For 13 crystals of three elements, the table gives the elastic constant C33 and Young's modulus, as calculated with PET-MAD-S 1.6 in UPET 0.3.1.

```json
[
  {"crystal": "HfTaC2 (P4/mmm)", "C33 (GPa)": 570, "Young's modulus (GPa)": 390.2},
  {"crystal": "Ti5W3C4 (R3m)", "C33 (GPa)": 356, "Young's modulus (GPa)": 167.0},
  {"crystal": "TaSnC2 (P6_3mc)", "C33 (GPa)": 250, "Young's modulus (GPa)": 182.9},
  {"crystal": "Li7Ag2N3 (R-3m)", "C33 (GPa)": 246, "Young's modulus (GPa)": 94.8},
  {"crystal": "Cu2RuMo (P4/mmm)", "C33 (GPa)": 200, "Young's modulus (GPa)": 111.3},
  {"crystal": "TlPt5Pb (P4/mmm)", "C33 (GPa)": 169, "Young's modulus (GPa)": 100.8},
  {"crystal": "Na3Li2F5 (R-3m)", "C33 (GPa)": 112, "Young's modulus (GPa)": 78.3},
  {"crystal": "MgIn2As2 (R-3m)", "C33 (GPa)": 109, "Young's modulus (GPa)": 66.5},
  {"crystal": "In2SbAs (R3m)", "C33 (GPa)": 89, "Young's modulus (GPa)": 56.1},
  {"crystal": "Ba3Hf2Te7 (I4/mmm)", "C33 (GPa)": 69, "Young's modulus (GPa)": 40.6},
  {"crystal": "BaAl4Si3 (P4/mmm)", "C33 (GPa)": 67, "Young's modulus (GPa)": 54.5},
  {"crystal": "NaCuI2 (P4/mmm)", "C33 (GPa)": 51, "Young's modulus (GPa)": 39.4},
  {"crystal": "LiInSe2 (P3m1)", "C33 (GPa)": 45, "Young's modulus (GPa)": 34.8}
]
```

- Crystals with a higher Young's modulus mostly have a higher elastic constant C33 as well.
- This does not hold for TaSnC2 and Ti5W3C4. The Young's modulus of TaSnC2, 182.9 GPa, exceeds the 167.0 GPa of Ti5W3C4, but the elastic constant C33 of TaSnC2 is lower: 250 GPa against 356 GPa.
- Mean Young's modulus: 246.7 GPa for the 3 crystals that contain carbon, 67.7 GPa for the rest.